**Band gap, electron affinity and ionisation energy of films that contain nitrogen**

What follows are calculated band gap, electron affinity and ionisation energy for 6 films that contain nitrogen. I did the calculations in SIESTA at the PBEsol+D3 level. The atomic positions and cells were taken from a prior PBE relaxation.

```
crystal,crystal structure,film,band gap (eV),electron affinity (eV),ionisation energy (eV)
AlN(110),zinc blende,9.3 Å,2.59,3.13,5.72
InAlN2(11-20),P3m1,6.7 Å,1.18,4.23,5.41
AlGa5N6(10-10),P31m,14.4 Å,1.99,3.89,5.88
Si3N4(0001),P6_3/m,5.9 Å,2.14,3.96,6.10
InN(11-20),wurtzite,9.0 Å,0.44,4.89,5.33
Sn3N4(0001),P6_3/m,3.5 Å,1.21,4.82,6.02
```

The spread in band gap is set by AlN(110), at 2.59 eV, and InN(11-20), at 0.44 eV. As far as I can see, electron affinity tends to drop as band gap rises in this set. An exception I noticed is Si3N4(0001): its band gap of 2.14 eV is above the 1.99 eV of AlGa5N6(10-10), but its electron affinity, 3.96 eV, is larger than the 3.89 eV I get for AlGa5N6(10-10). Among the 3 crystals that contain aluminium, the mean band gap is 1.92 eV, compared with 1.26 eV for the remaining ones.